For each of 7 crystals with the rutile structure, the table gives the transverse speed of sound and lattice parameter c as calculated with CHGNet 0.3.0 in the chgnet package.

| crystal | transverse speed of sound (km/s) | c (Å) |
|---|---|---|
| NiF2 | 2.2 | 3.11 |
| TiO2 | 4.7 | 2.97 |
| GeO2 | 4.1 | 2.91 |
| MnF2 | 2.5 | 3.34 |
| SnO2 | 2.9 | 3.23 |
| SiO2 | 6.0 | 2.70 |
| FeF2 | 2.1 | 3.37 |

Where the transverse speed of sound is higher, the lattice parameter c is mostly smaller. Against this trend, TiO2 has a lattice parameter c of 2.97 Å, which is larger than the 2.91 Å of GeO2, although its transverse speed of sound of 4.7 km/s is higher than the 4.1 km/s of GeO2. Along SiO2 6.0 km/s, GeO2 4.1 km/s, SnO2 2.9 km/s, where one element moves down its group, the transverse speed of sound falls step by step.